### Calculated values of band gap, density, mean nearest-neighbour distance and formation energy across crystals of space group C2/m

The table lists the band gap, density, mean nearest-neighbour distance and formation energy of 11 crystals of space group C2/m. We calculate all values with revTPSS in VASP.

| crystal | band gap (eV) | density (g/cm³) | mean nearest-neighbour distance (Å) | formation energy (eV/atom) |
|---|---|---|---|---|
| Si3CO8 | 3.1 | 4.020 | 1.6616 | -1.82 |
| Si3GeO8 | 3.8 | 4.728 | 1.7845 | -2.47 |
| TiSi3O8 | 1.8 | 4.203 | 1.7955 | -2.75 |
| Si3SnO8 | 3.4 | 5.142 | 1.8113 | -2.42 |
| ZrSi3O8 | 3.2 | 4.641 | 1.8127 | -2.77 |
| BaBiO3 | 0.0 | 7.844 | 2.2758 | -1.91 |
| Ti2SiGe | 0.0 | 5.493 | 2.6235 | -0.62 |
| GeSn | 0.0 | 7.070 | 2.7372 | 0.01 |
| SrCaMg4Sb4 | 0.9 | 4.022 | 2.9478 | -0.77 |
| Pb4TeSeS2 | 0.5 | 7.941 | 3.0243 | -0.51 |
| InSn | 0.0 | 7.502 | 3.2882 | -0.06 |

- We split the table into the 6 crystals that contain oxygen and the others. Their mean band gap is 2.5 eV and 0.3 eV, respectively.
- A larger band gap mostly goes with a lower formation energy in this set.
- Pb4TeSeS2 and BaBiO3 illustrate a departure: the band gap is 0.5 eV for Pb4TeSeS2 and 0.0 eV for BaBiO3, but the formation energy of Pb4TeSeS2 (-0.51 eV/atom) is higher than that of BaBiO3 (-1.91 eV/atom).